# Calculated band gap and maximum atomic spin moment for crystals of space group R-3

We calculated the band gap and maximum atomic spin moment of 10 crystals of space group R-3 with PBEsol, using GPAW 26.7.0, and list them in the table. The calculations use crystal structures that had already been relaxed with another method, PBE. Unlike the other columns, the mean atomic mass is not calculated but taken from the chemical formula.

```
crystal    mean atomic mass (u)  band gap (eV)  max. spin moment of an atom (μB)
ZrMnB2O6                     26          1.942                               4.4
AlFeBi2O6                    60          0.732                               3.9
La2AlFeO6                    46          0.365                               3.9
CoNiC2O6                     24          0.272                               2.5
TiCoO3                       31          0.000                               2.5
VInB2O6                      28          0.174                               1.8
HfNiO3                       57          1.097                               1.6
LuTiB2O6                     34          0.000                               0.8
La2AlRuO6                    50          0.000                               0.6
LiCuPO4                      24          0.000                               0.5
```

Among these crystals, LiCuPO4 has the smallest maximum atomic spin moment, 0.5 μB, and ZrMnB2O6 the largest, 4.4 μB. The maximum atomic spin moment and the band gap largely go together: a larger maximum atomic spin moment usually comes with a larger band gap. Not every pair fits, however. Compared with HfNiO3, CoNiC2O6 has the larger maximum atomic spin moment, 2.5 μB against 1.6 μB, and still its band gap of 0.272 eV is smaller than the 1.097 eV of HfNiO3.